This entry records mean nearest-neighbour distance and density of states near the Fermi level of 6 crystals that contain gallium. The values were calculated with r2SCAN+D3(BJ)-ATM, using the unnamed code. The mean atomic mass was derived from the formula alone.

```
crystal             mean nearest-neighbour distance (Å)  DOS within 0.2 eV of the Fermi level (states/eV per atom)  mean atomic mass (u)
Ga3Bi2P (Imm2)                                   2.4866                                                      0.030                 109.7
GaS (zinc blende)                                2.5119                                                      0.786                  50.9
Ga3InAsN3 (Amm2)                                 2.0252                                                      0.056                  55.1
GaInSe3 (R32)                                    2.6111                                                      0.116                  84.3
Ga2SbP (R3m)                                     2.4288                                                      0.015                  73.0
LiGa3 (Cu3Au type)                               2.8111                                                      0.294                  54.0
```

A tendency showed between density of states near the Fermi level and mean nearest-neighbour distance: the two mostly rose together. Against this tendency, GaS had a higher density of states near the Fermi level than GaInSe3 (0.786 states/eV per atom and 0.116 states/eV per atom) but a smaller mean nearest-neighbour distance (2.5119 Å and 2.6111 Å). In mean nearest-neighbour distance, the table spanned 2.0252 Å (Ga3InAsN3) to 2.8111 Å (LiGa3).